**Films that contain arsenic: calculated ionisation energy, minimum direct gap and electron affinity**

The table below lists the ionisation energy, minimum direct gap and electron affinity of 10 films that contain arsenic, calculated with HSE06 in VASP. Before these calculations, all structures were relaxed with a different method, PBEsol.

```
crystal,crystal structure,film,ionisation energy (eV),minimum direct gap (eV),electron affinity (eV)
GaInSbAs(11-20),P3m1,8.6 Å,5.26,1.744,3.572
GaTlAsP(11-20),R3m,6.2 Å,5.35,1.072,4.397
In3As2P(11-20),P3m1,6.4 Å,5.39,1.400,4.372
Al5SbAs4(100),I-4m2,8.2 Å,5.45,1.890,4.034
InAs(110),zinc blende,4.3 Å,5.47,2.262,3.299
Ga2InAs2P(11-20),P3m1,6.1 Å,5.53,1.276,4.555
GaInAsP(11-20),R3m,4.1 Å,5.77,2.611,3.336
GaAlAs2(11-20),P3m1,8.0 Å,5.78,2.346,3.671
AlGa2As3(11-20),P3m1,4.0 Å,5.78,2.510,3.417
AlAs(110),zinc blende,10.0 Å,5.81,1.907,4.418
```

The highest ionisation energy in the table, 5.81 eV, is found for AlAs(110). At the other end, GaInSbAs(11-20) has the lowest ionisation energy, 5.26 eV. On the whole, the larger the minimum direct gap, the higher the ionisation energy. The rule does not hold for every pair. Although GaInAsP(11-20) has the larger minimum direct gap (2.611 eV, compared with 1.907 eV for AlAs(110)), its ionisation energy of 5.77 eV is lower than the 5.81 eV of AlAs(110). The tendency fails for GaInSbAs(11-20) and Ga2InAs2P(11-20) as well. Although GaInSbAs(11-20) is the one with the larger minimum direct gap, at 1.744 eV versus 1.276 eV, its ionisation energy of 5.26 eV is lower than the 5.53 eV of Ga2InAs2P(11-20).